# Crystals that contain titanium: mean nearest-neighbour distance and formation energy

For 16 crystals that contain titanium, the table gives the mean nearest-neighbour distance and formation energy obtained from SevenNet-0+D3(BJ) calculations in SevenNet. Mean atomic masses in the table follow directly from the formulas and are not results of the calculations.

| crystal | mean atomic mass (u) | mean nearest-neighbour distance (Å) | formation energy (eV/atom) |
|---|---|---|---|
| TiNiSn (half-Heusler) | 75.09 | 2.54 | -0.5841 |
| NaLaTi2O6 (Amm2) | 35.36 | 2.08 | -3.1478 |
| CaTi2PbO6 (Pmm2) | 43.90 | 1.97 | -2.8175 |
| TiSnN2Cl2 (Pmm2) | 44.25 | 2.22 | -0.9948 |
| TiO2 (Fd-3m) | 26.62 | 1.82 | -2.9241 |
| MgTi2O5 (Cmcm) | 25.00 | 1.89 | -3.0697 |
| ZrHf2TiO8 (I-4) | 52.01 | 1.98 | -3.4441 |
| Hf3TiSe8 (P1) | 101.26 | 2.62 | -1.1940 |
| TiO2 (P6_3/mmc) | 26.62 | 1.81 | -2.9251 |
| SrCaTi2O6 (Fm-3m) | 31.94 | 2.11 | -3.2417 |
| SrHfTiPbO6 (I-4) | 61.72 | 2.12 | -2.9595 |
| Sc4Ti3O12 (R-3) | 27.13 | 1.99 | -3.3658 |
| Lu4Ti3O12 (R-3) | 54.50 | 2.00 | -3.4741 |
| Zr2HfTiO8 (Pmm2) | 44.73 | 2.05 | -3.3224 |
| BaSrTi2O6 (P4mm) | 41.67 | 2.09 | -3.2487 |
| ZrHf2TiS8 (P2/m) | 62.71 | 2.49 | -1.5844 |

Crystals with a larger mean nearest-neighbour distance mostly have a higher mean atomic mass as well. Compare SrCaTi2O6 and ZrHf2TiO8. Although the mean nearest-neighbour distance of SrCaTi2O6 is larger (2.11 Å against 1.98 Å), its mean atomic mass (31.94 u) is lower than the 52.01 u of ZrHf2TiO8. Among these crystals, Hf3TiSe8 has the largest mean nearest-neighbour distance, at 2.62 Å, while TiO2 (P6_3/mmc) has the smallest, at 1.81 Å.